Results for crystals that contain iron: maximum atomic spin moment and band gap on the k-point mesh

Here are 13 crystals that contain iron with their maximum atomic spin moment and band gap on the k-point mesh, calculated with r2SCAN using VASP 6.6.1. Before these calculations, I relaxed the structures with PBE+U. A gap below 0.1 eV counts as zero. The average atomic mass column needs no calculation beyond the formula itself.

```
crystal      structure  max. spin moment of an atom (μB)  mean atomic mass (u)  gap on the k-point mesh (eV)
Cs4K2Fe2O5    P4_2/mnm                              3.51                 61.66                          1.66
Fe2PbO3         P2_1/m                              3.58                 61.15                          1.35
FePtSn2O6         Cmmm                              3.69                 58.43                          0.00
Ba2Fe2CuO5        Immm                              3.61                 52.99                          0.00
MnFe3Ag3O8        R-3m                              4.11                 44.94                          0.65
Sr6FeNi3O12        R32                              4.05                 43.17                          0.00
ScFeAg2F7         Imma                              3.73                 40.87                          0.00
BaFe7O9           Pmm2                              3.93                 39.54                          0.00
BaFeCoF7            C2                              4.25                 38.51                          0.52
FeAgSiO4          Pnma                              4.11                 36.54                          1.17
SrFe2P2O8          R-3                              3.66                 29.94                          0.22
LuFe3B4O12         R32                              4.20                 28.89                          1.58
K2NaFeF6         Fm-3m                              4.28                 27.10                          2.80
```

Between the band gap on the k-point mesh and the maximum atomic spin moment there is no clear connection in these results. The 3 crystals that contain barium have a mean band gap on the k-point mesh of 0.17 eV, and the others one of 0.94 eV. These results don't settle which of the crystals can be made. A few of them exist only on paper.